This table gives 9 point defects in crystals that contain platinum with their maximum atomic spin moment and density of states near the Fermi level, calculated in SIESTA 5.4.2 with LDA. Before these runs, each structure was relaxed with PBEsol.

| crystal | crystal structure | defect | max. spin moment of an atom (μB) | DOS within 0.4 eV of the Fermi level (states/eV per atom) |
|---|---|---|---|---|
| Ni2Pt | P-3m1 | 12.5% Ag, −3% biaxial strain in the (0001) plane | 0.7 | 1.4 |
| FeNi6Pt | P4/mmm | Fe vacancy, cell of 31 atoms | 2.8 | 1.3 |
| FeCo3Ni3Pt | Pmm2 | 16.7% Ir | 2.6 | 1.3 |
| Co4PdPt3 | Cmmm | 8.33% Ni | 1.8 | 1.3 |
| Fe6Co2Ni3Pt | Amm2 | 16.7% Ru | 2.5 | 1.2 |
| Co2Pt | CdI2 type | 11.1% Cu | 1.7 | 1.1 |
| FeNiPdPt | Pmmm | 12.5% Co | 3.0 | 1.0 |
| FeCoNiPt | Pmmm | 12.5% Pd | 2.9 | 0.9 |
| MnPtSb | P4_2/mmc | 12.5% Cu | 4.0 | 0.5 |

- Crystals with a larger maximum atomic spin moment mostly have a lower density of states near the Fermi level, with some exceptions.
- Compare the Fe vacancy in FeNi6Pt and Co2Pt with 11.1% Cu. The Fe vacancy in FeNi6Pt has a larger maximum atomic spin moment (2.8 μB vs 1.7 μB), but its density of states near the Fermi level is higher: 1.3 states/eV per atom vs 1.1 states/eV per atom.
- Ni2Pt with 12.5% Ag has the highest density of states near the Fermi level at 1.4 states/eV per atom. MnPtSb with 12.5% Cu has the lowest density of states near the Fermi level at 0.5 states/eV per atom.